This table contains 6 films that contain germanium with their surface energy relative to the bulk and H2 and band gap, calculated with PBE in GPAW.

```json
[
  {"crystal": "Si3Ge2Sn(11-20)", "crystal structure": "P3m1", "film": "4.1 Å, H-capped", "surface energy against bulk and H2 (J/m²)": 0.17, "band gap (eV)": 2.0},
  {"crystal": "SiGe2Sn(11-20)", "crystal structure": "R3m", "film": "4.2 Å, H-capped", "surface energy against bulk and H2 (J/m²)": 0.25, "band gap (eV)": 1.8},
  {"crystal": "Si4Ge(100)", "crystal structure": "C2/m", "film": "11.3 Å, H-capped", "surface energy against bulk and H2 (J/m²)": 0.26, "band gap (eV)": 1.1},
  {"crystal": "SiGe5(100)", "crystal structure": "I-4m2", "film": "8.1 Å, H-capped", "surface energy against bulk and H2 (J/m²)": 0.31, "band gap (eV)": 1.0},
  {"crystal": "Ge3Sn(100)", "crystal structure": "Pmn2_1", "film": "8.4 Å, H-capped", "surface energy against bulk and H2 (J/m²)": 0.36, "band gap (eV)": 1.2},
  {"crystal": "GeSn(0001)", "crystal structure": "R-3m", "film": "21.5 Å, H-capped", "surface energy against bulk and H2 (J/m²)": 0.41, "band gap (eV)": 0.0}
]
```

A larger band gap mostly goes with a lower surface energy relative to the bulk and H2. Ge3Sn(100) and Si4Ge(100) do not follow this tendency. The band gap of Ge3Sn(100) is larger (1.2 eV vs. 1.1 eV), yet its surface energy relative to the bulk and H2 is higher than that of Si4Ge(100) (0.36 J/m² vs. 0.26 J/m²). Band gap: maximum 2.0 eV for Si3Ge2Sn(11-20), minimum 0.0 eV for GeSn(0001).